# Density of states near the Fermi level and formation energy of crystals of space group P6_3/mmc

The table below lists the density of states near the Fermi level and formation energy of 7 crystals of space group P6_3/mmc, calculated with rVV10 in the unnamed plane-wave code. The mean atomic mass is taken from the formula of each crystal, not from the calculations.

| crystal | mean atomic mass (u) | DOS within 0.2 eV of the Fermi level (states/eV per atom) | formation energy (eV/atom) |
|---|---|---|---|
| NiSe2 | 72.21 | 0.63 | −0.09 |
| PtS2 | 86.40 | 0.69 | 0.07 |
| ReTe2 | 147.14 | 0.86 | 0.26 |
| NbS2 | 52.34 | 0.96 | −1.16 |
| PdSe2 | 88.12 | 0.61 | −0.01 |
| VTe2 | 102.05 | 0.33 | −0.23 |
| TaS2 | 81.69 | 0.83 | −1.15 |

Among these crystals, ReTe2 has the highest formation energy, at 0.26 eV/atom, and NbS2 the lowest, at −1.16 eV/atom. Taken as a whole, the table shows a tendency for the mean atomic mass to be higher in crystals whose formation energy is higher. Not every pair follows the pattern. For PtS2 and VTe2, the formation energies are 0.07 eV/atom and −0.23 eV/atom, so PtS2 has the higher formation energy, yet the mean atomic masses are 86.40 u and 102.05 u, and the mean atomic mass of PtS2 is the lower one. The 3 crystals that contain sulfur have a mean formation energy of −0.75 eV/atom, and the others one of −0.02 eV/atom.